The unnamed code was used with PBEsol to calculate outward shift of the neighbours and defect formation energy. The calculations cover 6 point defects in crystals that contain barium. The table below gives the results.

```
crystal    crystal structure                                      defect  mean outward shift of neighbours (Å)  defect formation energy (eV)
BaInBO3F2              P-62c                 B vacancy, cell of 47 atoms                                 0.072                        10.720
Ba2ZrTiO6              Fm-3m                 O vacancy, cell of 39 atoms                                 0.083                         5.948
BaMnO3      cubic perovskite                Mn vacancy, cell of 39 atoms                                 0.220                         6.427
BaTiO3                  P4mm  O vacancy (next to 1 Ti), cell of 29 atoms                                 0.322                         5.194
BaIr2O6                P-31m                Ir vacancy, cell of 26 atoms                                 0.335                         3.689
BaZrS3                  Pnma  S vacancy (next to 1 Zr), cell of 39 atoms                                 0.370                         3.132
```

Sorting by defect formation energy gives a rough picture of the outward shift of the neighbours. Crystals with a higher defect formation energy mostly have a smaller outward shift of the neighbours. The tendency does not hold for every pair. For the Mn vacancy in BaMnO3, the defect formation energy is higher than for the O vacancy in Ba2ZrTiO6 (6.427 eV and 5.948 eV), but the outward shift of the neighbours is larger (0.220 Å and 0.083 Å). The defect formation energy is highest for the B vacancy in BaInBO3F2 (10.720 eV) and lowest for the S vacancy in BaZrS3 (3.132 eV). The defects considered here are neutral. Atoms removed or added are exchanged with the pure elements.